## Ionisation energy and band gap of sheets that contain bismuth

Here we have 18 sheets that contain bismuth, and for each of them the ionisation energy and band gap as calculated with LDA. The calculations were run in CP2K.

| crystal | form | ionisation energy (eV) | band gap (eV) |
|---|---|---|---|
| BiBrO | single layer | 7.651 | 2.24 |
| BiSbBr6 | single layer | 7.031 | 2.56 |
| Bi4Te3S3 | 2 layers | 5.274 | 0.31 |
| Bi2Sb2Se5S | single layer | 5.631 | 0.57 |
| InBiSe3 | single layer | 5.734 | 0.44 |
| BiSbSeS2 | single layer | 5.757 | 0.56 |
| BiSbCl6 | single layer | 7.360 | 2.72 |
| Bi5SbTe9 | 2 layers | 5.157 | 0.48 |
| Bi3SbTe4Se2 | single layer | 5.521 | 0.75 |
| BiI3 | single layer | 6.590 | 2.46 |
| Ge2Bi2S5 | single layer | 5.788 | 0.59 |
| MnBi2Te4 | single layer | 4.790 | 0.60 |
| Bi2Te3 | 2 layers | 5.191 | 0.51 |
| MnBiSbTe4 | single layer | 4.656 | 0.46 |
| BiSbI6 | single layer | 6.390 | 2.24 |
| Bi3SbTe6 | single layer | 5.390 | 0.84 |
| Bi2Sb4Te3Se6 | single layer | 5.523 | 0.71 |
| Bi3SbTe3Se3 | single layer | 5.438 | 0.46 |

The band gap spans from 0.31 eV for Bi4Te3S3 up to 2.72 eV for BiSbCl6. If we compare the band gap with the ionisation energy, we find that the two rise together for the most part. One exception is MnBi2Te4 compared with InBiSe3. Although the band gap of MnBi2Te4 is larger, at 0.60 eV against 0.44 eV, its ionisation energy of 4.790 eV is lower than the 5.734 eV of InBiSe3. Bi3SbTe6 and BiSbSeS2 also fail to follow the pattern. The values 0.84 eV and 0.56 eV give Bi3SbTe6 the larger band gap, but Bi3SbTe6 reaches an ionisation energy of 5.390 eV, which is lower than the 5.757 eV of BiSbSeS2. Averaged over the 9 crystals that contain tellurium, the band gap comes to 0.57 eV. For the remaining crystals the mean is 1.60 eV.